### Calculated density and formation energy of crystals that contain indium

Calculations with SevenNet-l3i5+D3(BJ) in SevenNet give the density and formation energy of the 12 crystals that contain indium shown in the table. Unlike the other quantities, the mean atomic mass is taken from the formula rather than calculated.

```
crystal,density (g/cm³),formation energy (eV/atom),mean atomic mass (u)
AlInCu2S4 (I-4),4.26,-0.71,49.6
Mg2In2O5 (C2/m),5.51,-2.07,39.8
Ga7InSe8 (Cm),5.10,-0.54,77.2
Al5InN6 (R3),4.15,-1.25,27.8
Zn3GaInO6 (R3m),5.80,-1.45,43.3
InAlN2 (P3m1),5.42,-0.65,42.5
InAs (zinc blende),5.50,-0.17,94.9
GaInS2 (P6_3mc),4.30,-0.63,62.2
GaIn5Sb3As3 (Cm),5.57,-0.11,102.8
In2TeSe (P6_3mc),5.52,-0.37,109.1
In2SiGeO7 (Cm),5.27,-2.00,40.2
AlInO3 (P6_3/mmc),5.69,-2.35,38.0
```

The mean atomic mass of these crystals shows no clear dependence on their density. The density of Mg2In2O5 (5.51 g/cm³) is close to that of InAs (5.50 g/cm³), while the mean atomic mass is 39.8 u and 94.9 u respectively. Calculations of this kind do not show whether all of these crystals can be made, and some exist only on paper.